Calculated minimum direct gaps of crystals that contain boron

For 6 crystals that contain boron, the minimum direct gaps were calculated with r2SCAN, using VASP 6.6.1, and are given below. The calculations used structures previously relaxed with PBE+D3(BJ). The mean atomic mass in the table was not a result of the calculations but followed from the formula.

| crystal | minimum direct gap (eV) | mean atomic mass (u) |
|---|---|---|
| GaB3AsN3 (Cm) | 0.70 | 27 |
| AlB2PN2 (Cm) | 2.18 | 18 |
| AlB3P4 (Imm2) | 1.15 | 23 |
| B4PN3 (Pmm2) | 1.46 | 15 |
| AlB4P5 (Fmm2) | 0.66 | 23 |
| GaB5P2N4 (Cm) | 1.69 | 20 |

Where the mean atomic mass was higher, the minimum direct gap was usually smaller. The tendency did not hold for GaB3AsN3 and AlB4P5. GaB3AsN3 had a mean atomic mass of 27 u and a minimum direct gap of 0.70 eV, while AlB4P5 had 23 u and 0.66 eV, so the higher mean atomic mass came with the larger minimum direct gap. Of the crystals in the table, AlB2PN2 had the largest minimum direct gap, at 2.18 eV, and AlB4P5 the smallest, at 0.66 eV.